This table collects the calculated elastic constant C12, elastic constant C33, Young's modulus and minimum direct gap of 9 crystals of space group I4mm that contain oxygen. VASP serves for all calculations, which use PBEsol.

```
crystal    C12 (GPa)  C33 (GPa)  Young's modulus (GPa)  minimum direct gap (eV)
Na2TlAgO2      16.36      48.20                   28.3                    1.152
KNa2AgO2       13.35      61.30                   20.7                    2.257
Ca4SbPO        30.30      93.59                   93.3                    1.215
CdSnO2         93.70     166.53                   59.2                    0.879
LaAlPbO4      103.98     223.14                  164.6                    2.334
BaLaAlO4      101.83     233.80                  185.0                    2.786
CaLaAlO4       93.70     258.30                  232.3                    3.371
HfTiN2O       159.09     269.51                  119.8                    1.333
ZrHfN2O       139.13     278.28                  113.7                    1.997
```

A larger minimum direct gap mostly goes with a higher Young's modulus in this set. One exception is KNa2AgO2: its minimum direct gap is larger than that of Ca4SbPO (2.257 eV against 1.215 eV), yet its Young's modulus is lower (20.7 GPa against 93.3 GPa).